Point defects in crystals that contain niobium: distance to the site's neighbours, density of states near the Fermi level and change in volume per atom

The table lists the distance to the site's neighbours, density of states near the Fermi level and change in volume per atom of 13 point defects in crystals that contain niobium, calculated with PBEsol in VASP.

```
crystal   crystal structure                      defect  mean distance to neighbours (Å)  DOS within 0.4 eV of the Fermi level (states/eV per atom)  change in volume (%)
ZrNbC2                 R-3m  Ti-doped, cell of 28 atoms                           2.2214                                                        0.3                 −0.50
TaNbC2                 P3m1  Ti-doped, cell of 48 atoms                           2.1995                                                        0.3                 −0.36
TiNbCN                I-4m2                       25% B                           2.1961                                                        0.3                  1.97
ZrNbCN                  R3m                       25% B                           2.2701                                                        0.3                  1.20
Ta2NbC3               P-3m1   P-doped, cell of 24 atoms                           2.4078                                                        0.3                  3.70
Ta3Nb2C5               C2/m                     11.1% W                           2.2057                                                        0.3                 −0.45
Hf3NbN4               Pm-3m                    6.25% Se                           2.5103                                                        0.3                  4.67
Ta5NbC6                P2/m                     16.7% P                           2.4542                                                        0.4                  7.43
Nb2N                  P-31m                     16.7% B                           2.2078                                                        0.4                  1.96
Nb4SiC3            P6_3/mmc                    16.7% Sb                           2.8145                                                        0.4                  1.35
TaNbSi2                Pmm2                    6.25% As                           2.8842                                                        0.4                  0.48
Nb3Ga                 Pm-3n                    12.5% Cd                           2.9352                                                        1.2                  0.89
ZrNb2           cubic Laves                    12.5% Hf                           3.2392                                                        1.6                 −0.20
```

Where the density of states near the Fermi level is higher, the distance to the site's neighbours tends to be larger as well. An exception: Nb2N with 16.7% B has a higher density of states near the Fermi level than Hf3NbN4 with 6.25% Se (0.4 states/eV per atom against 0.3 states/eV per atom), and still its distance to the site's neighbours of 2.2078 Å is smaller than that of Hf3NbN4 with 6.25% Se, 2.5103 Å. Of these, ZrNb2 with 12.5% Hf has the largest distance to the site's neighbours (3.2392 Å) and TiNbCN with 25% B the smallest distance to the site's neighbours (2.1961 Å). The mean distance to the site's neighbours is 2.3462 Å among the 8 crystals that contain carbon and 2.7553 Å among the rest.